## Table of ionisation energy and band gap: sheets that contain tin

The table below lists the ionisation energy and band gap of 9 sheets that contain tin, all calculated with r2SCAN in GPAW. We started from structures that had been relaxed with PBEsol.

```json
[
  {"crystal": "TiSnS4", "ionisation energy (eV)": 6.616, "band gap (eV)": 0.2},
  {"crystal": "GeSnSe4", "ionisation energy (eV)": 6.001, "band gap (eV)": 0.5},
  {"crystal": "GeSnO4", "ionisation energy (eV)": 8.834, "band gap (eV)": 3.5},
  {"crystal": "Hf2TiSnS8", "ionisation energy (eV)": 6.606, "band gap (eV)": 0.8},
  {"crystal": "SnS", "ionisation energy (eV)": 4.613, "band gap (eV)": 1.6},
  {"crystal": "SnSb2Te4", "ionisation energy (eV)": 4.876, "band gap (eV)": 0.8},
  {"crystal": "Na2SnH6Se6", "ionisation energy (eV)": 5.637, "band gap (eV)": 2.4},
  {"crystal": "Na2SnH6S6", "ionisation energy (eV)": 5.916, "band gap (eV)": 3.2},
  {"crystal": "PtSnS4", "ionisation energy (eV)": 6.385, "band gap (eV)": 1.5}
]
```

Of all entries, TiSnS4 has the smallest band gap and GeSnO4 the largest, at 0.2 eV and 3.5 eV respectively. The band gap does not follow the ionisation energy in any obvious pattern within this set.